**Calculated mean nearest-neighbour distance and surface energy for films with (11-20) faces**

Here we look at 13 films with (11-20) faces. Their mean nearest-neighbour distance and surface energy were calculated with MACE-MPA-0+D3(BJ) in MACE 0.3.16 and are given in the table.

| crystal | crystal structure | film | mean nearest-neighbour distance (Å) | surface energy (J/m²) |
|---|---|---|---|---|
| SrMg2CO(11-20) | P3m1 | 7.5 Å | 2.141 | 1.1 |
| Zn3Cd2Se2S3(11-20) | R3m | 4.0 Å | 2.345 | 0.4 |
| ZnAl4As4Se(11-20) | R3m | 4.0 Å | 2.413 | 0.8 |
| AlP(11-20) | wurtzite | 3.9 Å | 2.288 | 1.0 |
| GaSiO3(11-20) | P-31m | 9.4 Å | 1.772 | 1.2 |
| GaInN2(11-20) | R3m | 8.5 Å | 1.964 | 1.5 |
| LaMg2TaO6(11-20) | R-3 | 8.4 Å | 2.015 | 1.1 |
| LaYO3(11-20) | P3m1 | 3.8 Å | 2.197 | 1.2 |
| GaAlN2(11-20) | P3m1 | 9.5 Å | 1.870 | 2.2 |
| ZnSiN2(11-20) | P3m1 | 4.6 Å | 1.758 | 1.7 |
| ScInO3(11-20) | P3m1 | 11.8 Å | 2.086 | 1.5 |
| In2SbAs(11-20) | R3m | 9.1 Å | 2.685 | 0.6 |
| ZnO(11-20) | wurtzite | 8.2 Å | 1.948 | 1.3 |

Crystals with a larger mean nearest-neighbour distance mostly have a lower surface energy. The tendency does not hold everywhere. Compare GaInN2(11-20) and GaSiO3(11-20): the mean nearest-neighbour distance is 1.964 Å for GaInN2(11-20) and 1.772 Å for GaSiO3(11-20), while the surface energy is 1.5 J/m² for GaInN2(11-20) and 1.2 J/m² for GaSiO3(11-20), so the surface energy of GaInN2(11-20) is higher. Likewise, LaYO3(11-20) has a larger mean nearest-neighbour distance than LaMg2TaO6(11-20) (2.197 Å and 2.015 Å, respectively), while its surface energy is higher (1.2 J/m² against 1.1 J/m²). The surface energy spans from 0.4 J/m² for Zn3Cd2Se2S3(11-20) to 2.2 J/m² for GaAlN2(11-20). The 3 crystals that contain nitrogen have a mean surface energy of 1.8 J/m², the others one of 1.0 J/m².